For 7 point defects in crystals that contain copper I calculated the outward shift of the neighbours, maximum shift of a host atom and density of states near the Fermi level with r2SCAN+D3(BJ)-ATM, using the unnamed code, and the following table sets out the results.

```
crystal	crystal structure	defect	mean outward shift of neighbours (Å)	max. shift of a host atom (Å)	DOS within 0.4 eV of the Fermi level (states/eV per atom)
Cu2AuPd6Sn3	Pmmm	Cu-on-Sn antisite (next to 2 Au, 2 Cu and 8 Pd), cell of 24 atoms	0.0	0.190	0.33
CuPd2Sn	P4/mmm	Sn-on-Pd antisite, cell of 32 atoms	0.0	0.195	0.41
Cu4Pd	I4/m	Pd vacancy, cell of 29 atoms	-0.1	0.083	0.30
CuSn	NiAs type	Cu vacancy, cell of 31 atoms	-0.1	0.080	0.29
AlCu3	Fm-3m	Cu vacancy (next to 4 Al and 4 Cu), cell of 31 atoms	-0.1	0.137	0.27
CuAuSn2	P3m1	Cu-on-Sn antisite (site 4 of 6), cell of 36 atoms	-0.1	0.110	0.33
In5CuSe8	F-43m	Cu-on-Se antisite (next to 1 Cu and 3 In), cell of 28 atoms	0.0	0.318	0.19
```

Broadly, I see maximum shift of a host atom and outward shift of the neighbours rising and falling together here, in the sense that a larger maximum shift of a host atom tends to come with a larger outward shift of the neighbours.